Crystals of space group C2/m that contain oxygen: density, band gap and volume per atom

We calculate the density, band gap and volume per atom of 17 crystals of space group C2/m that contain oxygen. We use r2SCAN and run the calculations in VASP. The table below shows the results. We list the mean atomic mass for comparison. It comes from the formula, not from the calculations.

```
crystal    density (g/cm³)  mean atomic mass (u)  band gap (eV)  volume per atom (Å³)
CaH2CClO3              2.4                 17.19          4.016                  11.7
Zn2P2O7                4.3                 27.70          4.566                  10.7
Li2VMoO4               5.4                 28.10          0.000                   8.6
Ca2ZrTiO6              4.3                 31.52          3.272                  12.2
TiGe3O8                5.7                 32.81          2.226                   9.6
CdSiO3                 5.8                 37.70          2.278                  10.7
Ca4RhIrO8              5.5                 41.67          0.000                  12.6
Zr3SnO8                5.7                 43.36          3.157                  12.7
K2WO4                  4.2                 46.58          5.211                  18.3
HfTiO4                 6.1                 48.39          3.664                  13.1
W2SiGeO8               8.4                 49.70          0.000                   9.8
Sr2HfTiO6              6.5                 49.76          3.130                  12.8
Sr2HfRuO6              7.1                 55.08          0.000                  12.9
HfNbO4                 6.7                 55.90          0.304                  13.8
Sr2CuAuO4              6.9                 62.47          1.309                  15.1
WCO                   12.4                 70.62          0.000                   9.5
KTlO                   6.1                 86.49          1.495                  23.5
```

The table shows a trend. The band gap is usually smaller in crystals whose density is higher. An exception is Sr2HfTiO6 against Li2VMoO4: Sr2HfTiO6 has the higher density of the two (6.5 g/cm³ against 5.4 g/cm³), yet its band gap of 3.130 eV is larger than that of Li2VMoO4 (0.000 eV).